Calculated density and formation energy of crystals of space group R3m that contain carbon

The table lists the density and formation energy of 15 crystals of space group R3m that contain carbon, all calculated with PBE in VASP 6.6.1.

| crystal | density (g/cm³) | formation energy (eV/atom) |
|---|---|---|
| Ge2Pb5C3 | 8.437 | 1.06 |
| SnC | 6.600 | 0.75 |
| Ge2Sn5C3 | 6.026 | 0.64 |
| Si3GeC | 3.305 | 0.37 |
| Si7Ge4C3 | 3.767 | 0.33 |
| Al4SnC2 | 3.768 | 0.08 |
| K5AuSeC | 2.469 | -0.01 |
| Si4GeC5 | 3.758 | -0.13 |
| TaSi7C8 | 4.467 | -0.16 |
| TiTaSiC | 8.193 | -0.59 |
| TiTaVC2 | 8.623 | -0.62 |
| Ta5Nb3C8 | 11.811 | -0.64 |
| ZrTiC | 5.498 | -0.65 |
| ZrVCN | 6.519 | -0.98 |
| Ti4AlCN4 | 4.971 | -1.38 |

The densities did not follow the formation energies in any clear way. Averaged over the 4 crystals that contain titanium, the formation energy was -0.81 eV/atom. For the rest it was 0.12 eV/atom.